### Densities of crystals of space group P6_3/mmc

The table lists the densities of 9 crystals of space group P6_3/mmc, calculated with MACE-MPA-0 in MACE. The mean atomic mass is determined by the formula and requires no calculation.

| crystal | mean atomic mass (u) | density (g/cm³) |
|---|---|---|
| YScO3 | 36.4 | 4.36 |
| Ru2P3 | 59.0 | 6.70 |
| TaMn2 | 96.9 | 12.34 |
| LaZnPd2 | 104.3 | 8.30 |
| LiYO2 | 32.0 | 3.41 |
| CuS | 47.8 | 4.63 |
| Re | 186.2 | 20.36 |
| TlSe | 141.7 | 6.71 |
| KNbS2 | 49.0 | 4.00 |

Crystals with a higher density generally have a higher mean atomic mass as well. TaMn2 and TlSe are one exception. TaMn2 has the higher density of the two, 12.34 g/cm³ compared with 6.71 g/cm³, while its mean atomic mass, 96.9 u, is lower than that of TlSe, 141.7 u. The lower density of TlSe relative to TaMn2, despite its heavier atoms, follows from its volume per atom: 35.060 Å³ for TlSe compared with 13.044 Å³ for TaMn2. Of the crystals listed, Re has the highest density (20.36 g/cm³) and LiYO2 the lowest (3.41 g/cm³).